The following table gathers 7 crystals of space group Amm2 that contain selenium, together with their band gap and lattice parameter c as calculated at the PBE+D3 level in CP2K 2026.2. The column with the mean atomic mass is derived from the formula and does not come from the calculations.

| crystal | band gap (eV) | mean atomic mass (u) | c (Å) |
|---|---|---|---|
| Zn3CdSeS3 | 1.06 | 60 | 11.193 |
| Zn2Cd2SeS3 | 1.01 | 66 | 11.543 |
| ZnCd3SeS3 | 1.04 | 72 | 11.697 |
| Cd4SeS3 | 0.81 | 78 | 11.910 |
| Zn4Te2SeS | 0.87 | 78 | 11.622 |
| Zn4In2CuAgSe8 | 0.32 | 81 | 11.619 |
| Cd7HgTe2Se6 | 0.21 | 107 | 12.453 |

As for the lattice parameter c, the two ends of the range are marked by Cd7HgTe2Se6 with 12.453 Å and by Zn3CdSeS3 with 11.193 Å. On the whole, the lattice parameter c rises along with the mean atomic mass: where the mean atomic mass is higher, the lattice parameter c is usually larger too. Contrary to this tendency, Zn4In2CuAgSe8 has a higher mean atomic mass than ZnCd3SeS3 (81 u against 72 u), while its lattice parameter c is smaller (11.619 Å against 11.697 Å).

As is usual for PBE+D3, the calculated band gaps tend to be smaller than the measured ones.